## Density and effective hole mass of crystals that contain tellurium from calculation

The table lists the density and effective hole mass of 16 crystals that contain tellurium, calculated with PBEsol in SIESTA.

| crystal | density (g/cm³) | hole mass (mₑ) |
|---|---|---|
| Zn4Hg2Te4SeS (C2) | 6.32 | 0.101 |
| Cd5Te3Se2 (I-4m2) | 5.74 | 0.143 |
| YAgTeS (R3m) | 6.22 | 0.239 |
| Mg2CdHgTe4 (Cm) | 5.29 | 0.241 |
| RbLuTe2 (R-3m) | 6.14 | 0.281 |
| Mg2Zn3Te3Se2 (R3m) | 4.64 | 0.287 |
| Mg2TeSe (P4/mmm) | 4.50 | 0.301 |
| Mg3Te2S (C2/m) | 4.28 | 0.303 |
| Mg3Cd2Te2Se3 (R3m) | 4.38 | 0.322 |
| BaTe (rock salt) | 5.26 | 0.342 |
| Zn4PTe2Br (Pmm2) | 4.97 | 0.357 |
| NbCu3Te2S2 (Cmm2) | 5.47 | 0.441 |
| Mg5HgTe2Se3S (Cm) | 4.10 | 0.470 |
| Mg6TeSe4S (P3m1) | 3.16 | 0.485 |
| Li8Te3S (Pm-3m) | 3.12 | 0.495 |
| Mg6Te3SeS2 (Cm) | 3.25 | 0.827 |

Crystals with a higher density mostly have a smaller effective hole mass. The tendency fails for NbCu3Te2S2 and Mg2TeSe. Although NbCu3Te2S2 has the higher density, 5.47 g/cm³ against 4.50 g/cm³, its effective hole mass of 0.441 mₑ is larger than the 0.301 mₑ of Mg2TeSe. The comparison of Zn4PTe2Br with Mg3Te2S likewise departs from the trend: with a higher density of 4.97 g/cm³ against 4.28 g/cm³, Zn4PTe2Br still has a larger effective hole mass, 0.357 mₑ compared with 0.303 mₑ.